The table below gives the ionisation energy and band gap of 20 films that contain sodium. All values come from HSE06@PBE calculations carried out in GPAW 26.7.0. We take the crystal structures from relaxations carried out beforehand with r2SCAN.

| crystal | crystal structure | film | ionisation energy (eV) | band gap (eV) |
|---|---|---|---|---|
| NaBiF6(001) | Fm-3m | 8.6 Å | 11.92 | 5.412 |
| NaBF4(100) | Cmcm | 6.8 Å | 11.24 | 10.123 |
| NaReO4(001) | I4_1/a | 5.8 Å | 9.21 | 5.413 |
| NaF(110) | rock salt | 11.3 Å | 8.05 | 6.980 |
| NaNO2(010) | Imm2 | 5.4 Å | 7.67 | 4.472 |
| NaBiF4(11-20) | R-3m | 6.0 Å | 7.32 | 5.187 |
| RbNaF2(110) | P4/mmm | 5.3 Å | 7.16 | 6.322 |
| Na2PtH6(110) | Fm-3m | 10.2 Å | 6.94 | 4.665 |
| Na3BiO4(010) | P2/c | 13.4 Å | 6.10 | 2.548 |
| NaLuS2(11-20) | R-3m | 7.7 Å | 5.81 | 3.670 |
| NaHO(010) | P2_1/m | 5.1 Å | 5.64 | 4.085 |
| Na5LiC6(010) | Imm2 | 12.1 Å | 5.62 | 4.657 |
| NaLiSiH6(110) | F-43m | 10.0 Å | 5.48 | 2.876 |
| Na2Se(110) | antifluorite | 14.5 Å | 5.26 | 2.852 |
| NaH(001) | rock salt | 14.3 Å | 4.92 | 4.096 |
| Na2PdC2(11-20) | P-3m1 | 6.7 Å | 4.84 | 1.579 |
| NaLaO2(11-20) | R-3m | 7.2 Å | 4.84 | 3.754 |
| NaTaN2(11-20) | R-3m | 6.2 Å | 4.61 | 2.673 |
| KNaTe(001) | Pnma | 4.6 Å | 3.67 | 2.485 |
| Na3Sb(110) | Fm-3m | 10.7 Å | 3.56 | 0.760 |

The ionisation energy and the band gap largely move together: where the ionisation energy is higher, the band gap is usually larger too. Na3BiO4(010) and NaH(001) depart from the trend. With an ionisation energy of 6.10 eV, Na3BiO4(010) exceeds NaH(001) (4.92 eV), yet the band gap of Na3BiO4(010), 2.548 eV, is smaller than that of NaH(001), 4.096 eV. Another exception involves NaBiF6(001) and NaF(110). Although NaBiF6(001) has the higher ionisation energy of the two, 11.92 eV compared with 8.05 eV, its band gap (5.412 eV) is smaller than that of NaF(110) (6.980 eV). For the band gap, NaBF4(100) marks the upper end of the table at 10.123 eV, and Na3Sb(110) marks the lower end at 0.760 eV. The mean band gap is 6.805 eV among the 5 crystals that contain fluorine and 3.372 eV among the others.